Calculated lattice parameter a and band gap for crystals of space group P-43m

The table lists 7 crystals of space group P-43m. For each one it gives the lattice parameter a and band gap. All values were calculated with PBEsol+U in Quantum ESPRESSO.

| crystal | a (Å) | band gap (eV) |
|---|---|---|
| Zr3HfO8 | 5.08 | 4.115 |
| Zr3SiO8 | 5.00 | 3.950 |
| Zr3TiO8 | 5.05 | 3.636 |
| Zn4Se3S | 5.58 | 1.513 |
| ZnCd3S4 | 5.72 | 1.216 |
| ZnCd3Te4 | 6.40 | 0.756 |
| Cd4Se3S | 6.03 | 0.547 |

- The lattice parameter a spans from 5.00 Å for Zr3SiO8 to 6.40 Å for ZnCd3Te4.
- Crystals with a larger band gap tend to have a smaller lattice parameter a.
- Compare Zr3HfO8 (band gap 4.115 eV, lattice parameter a 5.08 Å) with Zr3SiO8 (band gap 3.950 eV, lattice parameter a 5.00 Å). Zr3HfO8 has the larger band gap, yet the larger lattice parameter a.
- Take the 3 crystals that contain oxygen. On average, their lattice parameter a is 5.04 Å. The other crystals average 5.93 Å.